## Crystals that contain bismuth compared by shear modulus and Poisson's ratio

We start from 6 crystals that contain bismuth. For each of them the table gives the shear modulus and Poisson's ratio, calculated at the PET-OMat-S level with UPET.

```
crystal,structure,shear modulus (GPa),Poisson's ratio
BaPtBi,P2_13,10.18,0.3989
Sr3Ca5In2Bi2,Fmm2,12.19,0.2924
PdBiSb,P-1,15.38,0.3727
CaCuBi,half-Heusler,27.27,0.2726
Ga4BiSbAs2,Pmm2,29.12,0.2394
AlGaBiP,Pmm2,30.74,0.2555
```

The Poisson's ratio is highest for BaPtBi, at 0.3989, and lowest for Ga4BiSbAs2, at 0.2394. Compare the Poisson's ratio with the shear modulus: where the first is higher, the second is usually lower. Compare PdBiSb with Sr3Ca5In2Bi2. Although PdBiSb has the higher Poisson's ratio of the two (0.3727 against 0.2924), its shear modulus of 15.38 GPa is higher than the 12.19 GPa of Sr3Ca5In2Bi2.